Computed distance to the site's neighbours and change in volume per atom of point defects in crystals that contain selenium

Here are distance to the site's neighbours and change in volume per atom for 6 point defects in crystals that contain selenium. The calculations used BEEF-vdW and were carried out in VASP.

```
crystal      crystal structure                      defect  mean distance to neighbours (Å)  change in volume (%)
CdSe                 rock salt  Bi-doped, cell of 32 atoms                             3.10                   3.6
MgSe               zinc blende  Bi-doped, cell of 54 atoms                             2.84                   1.5
WSe2                  P6_3/mmc  Si-doped, cell of 24 atoms                             2.52                   1.2
BeSe               zinc blende   I-doped, cell of 54 atoms                             2.54                   1.1
Pd3Se4                I4_1/amd  Cl-doped, cell of 28 atoms                             2.67                   0.2
CdAg2SnSeS3                 Cm  Zn-doped, cell of 32 atoms                             2.44                  -0.5
```

The change in volume per atom ranges from -0.5 % for Zn-doped CdAg2SnSeS3 to 3.6 % for Bi-doped CdSe. Where the change in volume per atom is larger, the distance to the site's neighbours is usually larger too. Si-doped WSe2 and Cl-doped Pd3Se4 run against this tendency. The change in volume per atom of Si-doped WSe2 is larger, at 1.2 % against 0.2 %. Yet its distance to the site's neighbours is smaller, at 2.52 Å against 2.67 Å.